### Net spin moment per atom and degree of spin polarisation near the Fermi level of crystals of three elements

The table below lists the net spin moment per atom and degree of spin polarisation near the Fermi level of 12 crystals of three elements, calculated with PBE in VASP. The mean atomic mass is listed for reference and follows from the formula, not from any calculation.

```
crystal            mean atomic mass (u)  net moment per atom (μB)  degree of spin polarisation (%)
Fe3Co2Pd (P4/mmm)                  65.3                      2.02                             58.7
MnInPt (P6_3/mmc)                 121.6                      1.32                             34.9
LiDyS2 (R-3m)                      58.4                      1.25                             99.9
DyFe2Ge2 (I4/mmm)                  83.9                      1.25                             74.2
FeNi2Pt (Pmmm)                     92.1                      1.11                             60.5
MnTlNi2 (Heusler)                  94.2                      1.07                             33.4
CoNi3O4 (Cmmm)                     37.4                      1.05                             32.1
Fe2Ni3Au3 (P-4m2)                 109.8                      1.02                             75.2
VCo2Pb (Heusler)                   94.0                      0.75                             88.2
AlCo2Ni (I4/mmm)                   50.9                      0.73                             69.7
TiAl2Pt (Heusler)                  74.2                      0.53                             64.3
HfMnW (Imma)                      139.1                      0.25                             20.6
```

In this table, the net spin moment per atom and the mean atomic mass show no clear relation. The net spin moment per atom barely separates MnTlNi2 and CoNi3O4, at 1.07 μB and 1.05 μB. The mean atomic mass does: 94.2 u against 37.4 u.